**Calculated Fermi velocity and density of states near the Fermi level of crystals of two elements**

Using PBE as implemented in SIESTA, we computed the Fermi velocity and density of states near the Fermi level of 14 crystals of two elements. The table below summarizes these values. The calculations start from structures that had already been relaxed with r2SCAN. The column for mean atomic mass is derived from each formula and does not depend on the calculations.

```
crystal  structure  mean Fermi velocity (×10⁵ m/s)  mean atomic mass (u)  DOS within 0.2 eV of the Fermi level (states/eV per atom)
HfPd          Cmcm                            3.02                142.46                                                        0.7
TaAl          Cmmm                            5.72                103.97                                                        0.4
AlW           Cmmm                            6.96                105.41                                                        0.5
SnC        WC type                            8.50                 65.36                                                        0.4
YGa2        P6/mmm                            6.53                 76.12                                                        0.4
TiAl2       I4/mmm                            4.49                 33.94                                                        0.5
MgHf          Cmcm                            2.69                101.40                                                        1.1
TiGa2       I4/mmm                            4.31                 62.44                                                        0.6
AlMo          Cmmm                            6.10                 61.47                                                        0.6
HfPt          Cmcm                            4.27                186.79                                                        0.5
SrGa2       P6/mmm                            5.52                 75.69                                                        0.4
AlNi     CsCl type                            7.34                 42.84                                                        0.4
HfAl          Cmcm                            4.75                102.74                                                        0.6
LaGa2       P6/mmm                            4.72                 92.79                                                        0.5
```

The values of the Fermi velocity span from 2.69 ×10⁵ m/s, found for MgHf, to 8.50 ×10⁵ m/s, found for SnC. There is a broad tendency for the Fermi velocity to be lower in crystals whose density of states near the Fermi level is higher. The trend does not hold for AlW and SrGa2. Although the density of states near the Fermi level of AlW, 0.5 states/eV per atom, is higher than that of SrGa2, 0.4 states/eV per atom, its Fermi velocity is higher, at 6.96 ×10⁵ m/s against 5.52 ×10⁵ m/s. Another case that runs against the trend involves AlMo and TiAl2. Although the density of states near the Fermi level of AlMo is higher (0.6 states/eV per atom versus 0.5 states/eV per atom), its Fermi velocity (6.10 ×10⁵ m/s) is higher than that of TiAl2 (4.49 ×10⁵ m/s). Averaged over the 4 crystals that contain hafnium, the Fermi velocity is 3.68 ×10⁵ m/s, compared with 6.02 ×10⁵ m/s for the remaining ones.